## Computed maximum shift of a host atom and outward shift of the neighbours for a set of scandium vacancies

The table lists the maximum shift of a host atom and outward shift of the neighbours of 15 scandium vacancies, calculated with SevenNet-l3i5 in SevenNet 0.13.0.

```
crystal    crystal structure                                      defect  max. shift of a host atom (Å)  mean outward shift of neighbours (Å)
Sc2AlGaO6                 Cm  Sc vacancy (6-fold site), cell of 29 atoms                            0.3                                  0.19
YSc4N5                  C2/m  Sc vacancy (site 1 of 2), cell of 29 atoms                            0.3                                  0.19
LaSc2S4I              P4/mmm                Sc vacancy, cell of 31 atoms                            0.2                                  0.18
Sc3InN4                 C2/m  Sc vacancy (site 1 of 4), cell of 31 atoms                            0.2                                  0.16
Sc3AlN4                 C2/m  Sc vacancy (site 2 of 2), cell of 31 atoms                            0.2                                  0.16
Sc6AlInN8               Pmmm  Sc vacancy (site 1 of 3), cell of 31 atoms                            0.2                                  0.15
Sc2AlInN4                 Cm  Sc vacancy (site 2 of 2), cell of 31 atoms                            0.2                                  0.15
YSc2N3                  C2/m  Sc vacancy (site 1 of 3), cell of 23 atoms                            0.1                                  0.14
Sc4AlInN6                 Cm  Sc vacancy (site 1 of 4), cell of 35 atoms                            0.2                                  0.14
ScN                rock salt                Sc vacancy, cell of 31 atoms                            0.1                                  0.12
Sc2Te2Se                   –         Sc vacancy, sheet, cell of 34 atoms                            0.1                                  0.06
ScAu3               P6_3/mmc                Sc vacancy, cell of 23 atoms                            0.0                                 −0.01
ScNiSb          half-Heusler                Sc vacancy, cell of 23 atoms                            0.0                                 −0.01
ScAuSi                 P-6m2  Sc vacancy (site 2 of 2), cell of 23 atoms                            0.1                                 −0.04
ScTaFeCo                P4mm                Sc vacancy, cell of 31 atoms                            0.2                                 −0.04
```

Where the maximum shift of a host atom is larger, the outward shift of the neighbours is mostly larger too. An exception is the Sc vacancy in ScTaFeCo. With a larger maximum shift of a host atom than the Sc vacancy in YSc2N3 (0.2 Å and 0.1 Å), it has the smaller outward shift of the neighbours (−0.04 Å and 0.14 Å). For the 8 entries that contain nitrogen, the mean outward shift of the neighbours comes to 0.15 Å. For the rest it is 0.05 Å.